## Crystals of space group Imm2: calculated mean nearest-neighbour distance, maximum zone-centre phonon frequency without LO shift, density and Young's modulus

We calculated the mean nearest-neighbour distance, maximum zone-centre phonon frequency without LO shift, density and Young's modulus of 16 crystals of space group Imm2 with SevenNet-0, using SevenNet, and collect the results in the table below.

| crystal | mean nearest-neighbour distance (Å) | max. phonon at Γ, no LO shift (cm⁻¹) | density (g/cm³) | Young's modulus (GPa) |
|---|---|---|---|---|
| Mg3Te2Se | 2.669 | 254.74 | 3.57 | 35.10 |
| AlGa2P2N | 2.178 | 433.15 | 3.87 | 89.51 |
| Al5Sb2As3 | 2.509 | 316.24 | 3.87 | 64.53 |
| Mg2Zn3O5 | 1.996 | 554.27 | 4.36 | 111.48 |
| Ti4MoCN4 | 2.109 | 538.03 | 6.05 | 313.26 |
| Zn3Hg2Se5 | 2.538 | 194.30 | 6.24 | 42.89 |
| ScTa2GaO8 | 1.989 | 805.63 | 7.15 | 224.08 |
| Ti4WCN4 | 2.122 | 539.93 | 7.52 | 281.09 |
| LuScTa2O8 | 2.006 | 787.00 | 7.82 | 205.10 |
| NbW3Si7Ge | 2.618 | 334.27 | 8.87 | 155.91 |
| VW3Si5 | 2.572 | 323.80 | 9.98 | 120.36 |
| TiTaMo2 | 2.746 | 207.81 | 10.57 | 105.87 |
| VWN2 | 2.102 | 498.74 | 11.38 | 304.98 |
| PtW3Si5 | 2.524 | 324.54 | 11.56 | 111.49 |
| ZrHfNb2W2 | 2.859 | 155.98 | 11.67 | 86.38 |
| FeCoPt | 2.560 | 197.70 | 13.31 | 128.12 |

The maximum zone-centre phonon frequency without LO shift and the mean nearest-neighbour distance are inversely correlated: where the maximum zone-centre phonon frequency without LO shift is higher, the mean nearest-neighbour distance is usually smaller. For Mg3Te2Se and Zn3Hg2Se5 the trend is reversed: Mg3Te2Se has the higher maximum zone-centre phonon frequency without LO shift of the two (254.74 cm⁻¹ against 194.30 cm⁻¹), while its mean nearest-neighbour distance is larger (2.669 Å against 2.538 Å). A further exception concerns NbW3Si7Ge and Al5Sb2As3: NbW3Si7Ge has the higher maximum zone-centre phonon frequency without LO shift (334.27 cm⁻¹ against 316.24 cm⁻¹), yet its mean nearest-neighbour distance of 2.618 Å is larger than the 2.509 Å found for Al5Sb2As3.